We run PBE+D3(BJ) calculations in the unnamed plane-wave code on 14 crystals of space group P-3m1 that contain sulfur and collect their bulk modulus, elastic constant C44 and mean nearest-neighbour distance in the table below.

| crystal | bulk modulus (GPa) | C44 (GPa) | mean nearest-neighbour distance (Å) |
|---|---|---|---|
| Bi3Te2S | 39 | 32 | 2.9928 |
| Zr2Se3S | 41 | 5 | 2.6578 |
| ZrSeS | 37 | 13 | 2.6207 |
| In2SeS | 28 | 9 | 2.5972 |
| ZrSn3S8 | 35 | 11 | 2.5783 |
| ZrSnS4 | 37 | 11 | 2.5693 |
| ZrTiSe2S2 | 39 | 16 | 2.5510 |
| ZrPtSe2S2 | 46 | 22 | 2.5325 |
| Zr3Hf4TiS16 | 40 | 13 | 2.5142 |
| W2Se3S | 59 | 23 | 2.4931 |
| ZrTiS4 | 41 | 16 | 2.4882 |
| Pt2SnS6 | 50 | 21 | 2.4547 |
| MoSeS | 58 | 21 | 2.4441 |
| LiTi3S6 | 54 | 24 | 2.4224 |

If we compare any two crystals, the one with the higher bulk modulus most often has the smaller mean nearest-neighbour distance. Zr2Se3S breaks this: its bulk modulus is 41 GPa against 37 GPa for ZrSnS4, so it has the higher bulk modulus, yet its mean nearest-neighbour distance of 2.6578 Å is larger than the 2.5693 Å of ZrSnS4. We get a mean bulk modulus of 40 GPa for the 8 crystals that contain zirconium and 48 GPa for all the others. W2Se3S has the highest bulk modulus in the table, 59 GPa, and In2SeS has the lowest, 28 GPa.